### Crystals of space group C2/m: volume per atom and density of states near the Fermi level

The volume per atom and density of states near the Fermi level of 7 crystals of space group C2/m were obtained from PBEsol calculations run in VASP, and the results are tabulated here. The mean atomic mass was obtained from the formula of each crystal, not from the calculations.

| crystal | volume per atom (Å³) | DOS within 0.2 eV of the Fermi level (states/eV per atom) | mean atomic mass (u) |
|---|---|---|---|
| Ta4Ru2N3 | 12.52 | 0.6 | 108 |
| Nb2W3 | 16.28 | 0.5 | 147 |
| Li2VMoO4 | 8.51 | 0.4 | 28 |
| In2Au3Bi | 21.72 | 0.4 | 172 |
| Mo2S3O3 | 18.57 | 0.3 | 42 |
| Pt4SiGe | 15.86 | 0.3 | 147 |
| CrWB8 | 7.91 | 0.1 | 32 |

The largest volume per atom in the table, 21.72 Å³, was found for In2Au3Bi. The smallest, 7.91 Å³, was found for CrWB8. Where the volume per atom was larger, the mean atomic mass was usually higher too. The tendency did not hold for Mo2S3O3 and Pt4SiGe. Mo2S3O3 had a volume per atom of 18.57 Å³ and a mean atomic mass of 42 u, while Pt4SiGe had 15.86 Å³ and 147 u, so the larger volume per atom came with the lower mean atomic mass.